Calculated with r2SCAN in VASP: density of states near the Fermi level, formation energy and mean nearest-neighbour distance for 12 crystals that contain silver.

| crystal | DOS within 0.2 eV of the Fermi level (states/eV per atom) | formation energy (eV/atom) | mean nearest-neighbour distance (Å) |
|---|---|---|---|
| Nb5Ag3 (C2/m) | 0.8 | 0.3272 | 2.63 |
| HfAg3 (Cu3Au type) | 1.1 | 0.2513 | 2.97 |
| CoCuAgIr (P3m1) | 0.6 | 0.1599 | 2.61 |
| AgAuSn3 (C2) | 0.4 | 0.0443 | 2.83 |
| In2NiCu2Ag3 (R3m) | 0.3 | 0.0338 | 2.63 |
| Ni3CuAg2Sn2 (Pmm2) | 0.5 | 0.0265 | 2.61 |
| ZnAg3 (Cu3Au type) | 0.3 | -0.0122 | 2.86 |
| Al3CuAg (Cm) | 0.3 | -0.0283 | 2.64 |
| AlAgTe2 (P-42_1m) | 0.1 | -0.2188 | 2.78 |
| La2MgCdAg4 (P4/mmm) | 0.9 | -0.2697 | 3.12 |
| AlAgSe2 (R3m) | 0.1 | -0.5611 | 2.41 |
| LiAgO (P4/mmm) | 0.1 | -1.0314 | 2.07 |

On the whole, density of states near the Fermi level follows formation energy: the higher the formation energy, the higher the density of states near the Fermi level, with exceptions. Compare In2NiCu2Ag3 and La2MgCdAg4. In2NiCu2Ag3 has a higher formation energy (0.0338 eV/atom vs -0.2697 eV/atom), but its density of states near the Fermi level is lower: 0.3 states/eV per atom vs 0.9 states/eV per atom. The 3 crystals that contain aluminium have a mean density of states near the Fermi level of 0.2 states/eV per atom, the rest 0.6 states/eV per atom.